**Calculated minimum optical phonon frequency, transverse speed of sound and Poisson's ratio across crystals that contain tantalum**

This table covers 9 crystals that contain tantalum. Its columns show the minimum optical phonon frequency, transverse speed of sound and Poisson's ratio. Each value is the result of a calculation with GFN1-xTB, done in tblite.

```
crystal,structure,min. optical phonon at Γ (cm⁻¹),transverse speed of sound (km/s),Poisson's ratio
TaSi3Ge4,Amm2,25.7,1.919,0.39
TaSi3Ge4,P-43m,42.8,1.935,0.39
TaSi5Ge6,C2,50.4,2.264,0.36
TaSi3Ge3C,P3m1,42.2,2.587,0.33
TaW7,Cmmm,41.5,2.787,0.29
TaW6,C2/m,89.8,2.903,0.29
TaW7,P2/m,76.4,2.905,0.29
TaSi4C5,Cm,54.9,4.145,0.30
TaSi5C6,P31m,129.0,4.201,0.31
```

- TaSi5C6 has the highest minimum optical phonon frequency in the table, at 129.0 cm⁻¹. TaSi3Ge4 (Amm2) has the lowest, at 25.7 cm⁻¹.
- The minimum optical phonon frequency and the transverse speed of sound tend to rise together. Where the minimum optical phonon frequency is higher, the transverse speed of sound is usually higher too.
- Not every crystal fits. TaSi3Ge4 (P-43m) has a higher minimum optical phonon frequency than TaW7 (Cmmm), 42.8 cm⁻¹ against 41.5 cm⁻¹. Yet its transverse speed of sound is lower, 1.935 km/s against 2.787 km/s.
- The 4 crystals that contain germanium have a mean minimum optical phonon frequency of 40.3 cm⁻¹. The others average 78.3 cm⁻¹.